### Calculated Fermi velocities of crystals that contain gold

For 13 crystals that contain gold, the Fermi velocities were determined by calculation. The method was PBE+D3(BJ) and the code was GPAW 26.7.0. The column for mean atomic mass is taken from the formula and is not a result of the calculations.

```
crystal      structure  mean atomic mass (u)  mean Fermi velocity (×10⁵ m/s)
InAuO2            P4mm                    86                           2.216
AuBiAsCl           R3m                   129                           4.512
AlAuPCl            R3m                    73                           4.512
InAuAsI           P3m1                   128                           4.687
AuSe          wurtzite                   138                           4.879
AlAuPI             R3m                    95                           4.912
AuSe              C2/m                   138                           5.174
AuSe         NiAs type                   138                           5.304
AlAuSeO           Pmm2                    80                           5.575
AuBSe2            P3m1                    91                           8.030
AuSbS2            P4mm                    96                           9.744
Al2Au     antifluorite                    84                          10.954
Mg2AgAu        Heusler                    88                          12.677
```

For the crystals listed, knowledge of the Fermi velocity gives little indication of the mean atomic mass. The Fermi velocity is highest for Mg2AgAu, at 12.677 ×10⁵ m/s, and lowest for InAuO2, at 2.216 ×10⁵ m/s. AuSe (wurtzite) and AlAuPI have nearly the same Fermi velocity (4.879 ×10⁵ m/s and 4.912 ×10⁵ m/s) but clearly different values of the mean atomic mass (138 u and 95 u).